### Crystals that contain aluminium: volume per atom and effective hole mass

The table lists 9 crystals that contain aluminium with their volume per atom and effective hole mass. I calculated all values with PBE in VASP.

```
crystal              volume per atom (Å³)  hole mass (mₑ)
Al3Ga3As4P2 (P-4m2)                 22.67             0.2
Al6GaAs7 (R3m)                      23.58             0.2
Al12SbAs2P9 (Cm)                    21.97             0.3
Al8SbP7 (Cm)                        21.87             0.3
Al8In2Sb2As3P5 (Cm)                 24.33             0.3
Al3AsP2 (Pmm2)                      21.71             0.4
AlGaInN3 (Cc)                       12.59             0.4
Al2BN3 (P6_3mc)                      9.15             0.9
Al2SiO5 (Pnnm)                      11.03             3.2
```

- The largest volume per atom in the table belongs to Al8In2Sb2As3P5, at 24.33 Å³, and the smallest to Al2BN3, at 9.15 Å³.
- As a rule, the effective hole mass is smaller where the volume per atom is larger, with some exceptions.
- I note an exception in Al8In2Sb2As3P5 and Al3Ga3As4P2. The volume per atom is 24.33 Å³ for Al8In2Sb2As3P5 and 22.67 Å³ for Al3Ga3As4P2, and the effective hole mass is 0.3 mₑ and 0.2 mₑ, so the effective hole mass of Al8In2Sb2As3P5 is larger.
- Mean volume per atom: 22.85 Å³ for the 5 crystals that contain arsenic, 13.66 Å³ for all others.